### Table of minimum optical phonon frequency, longitudinal speed of sound and Poisson's ratio for crystals of the Cu3Au type

Here are 7 crystals of the Cu3Au type with their minimum optical phonon frequency, longitudinal speed of sound and Poisson's ratio, calculated with rev-vdW-DF2 using CP2K.

```
crystal  min. optical phonon at Γ (cm⁻¹)  longitudinal speed of sound (km/s)  Poisson's ratio
LaSn3                               53.1                                 3.4            0.307
LaPb3                               55.8                                 2.7            0.325
GaIr3                               74.5                                 4.6            0.361
LaPd3                               93.2                                 4.2            0.316
TaPd3                              105.6                                 4.7            0.381
AgPt3                              121.0                                 4.1            0.355
YPd3                               124.8                                 4.7            0.311
```

YPd3 has the highest minimum optical phonon frequency in the table, at 124.8 cm⁻¹, and LaSn3 the lowest, at 53.1 cm⁻¹. Broadly speaking, a crystal with a higher longitudinal speed of sound also has a higher minimum optical phonon frequency, but the pattern is not strict. GaIr3 doesn't follow this. Its longitudinal speed of sound is higher than that of AgPt3 (4.6 km/s against 4.1 km/s), yet its minimum optical phonon frequency, 74.5 cm⁻¹, is lower than the 121.0 cm⁻¹ of AgPt3. Taking the 3 crystals that contain lanthanum, the mean minimum optical phonon frequency is 67.4 cm⁻¹, against 106.5 cm⁻¹ for the rest.